Data set on crystals of four elements, with band gaps

The values below were calculated, not measured. They cover band gaps for 11 crystals of four elements and were obtained with Hartree-Fock in VASP. Before these calculations, the structures had been relaxed with r2SCAN. The mean atomic mass came from the formula, not from the calculations.

```
crystal     structure  band gap (eV)  mean atomic mass (u)
LuScAs2O8       I-4m2         15.459                  41.5
CaNbVO6            Cm         12.481                  31.1
Lu4Cu4Se7S       Imm2          8.932                  96.2
Al4Cu4Se7S       Imm2          8.820                  59.2
Sc4Cu4Se7S       Imm2          8.724                  63.7
CdCu2GeSe4      I-42m          7.529                  78.5
ZnCu2GeSe4      I-42m          7.482                  72.6
ZnCdTeSe         Pmm2          7.315                  96.1
In4Cu4Se7S       Imm2          7.298                  81.1
Cd2GeSnAs4        I-4          6.052                  89.5
In4GeSb2Se      I-42m          5.430                 106.8
```

On the whole, a larger band gap went with a lower mean atomic mass in this table. The comparison of Lu4Cu4Se7S with ZnCu2GeSe4 ran the other way. With 8.932 eV against 7.482 eV, Lu4Cu4Se7S had the larger band gap, yet its mean atomic mass of 96.2 u was higher than the 72.6 u of ZnCu2GeSe4. In band gap, the table spanned 5.430 eV (In4GeSb2Se) to 15.459 eV (LuScAs2O8). The calculations did not settle whether all of these crystals can be made, and some have never been made.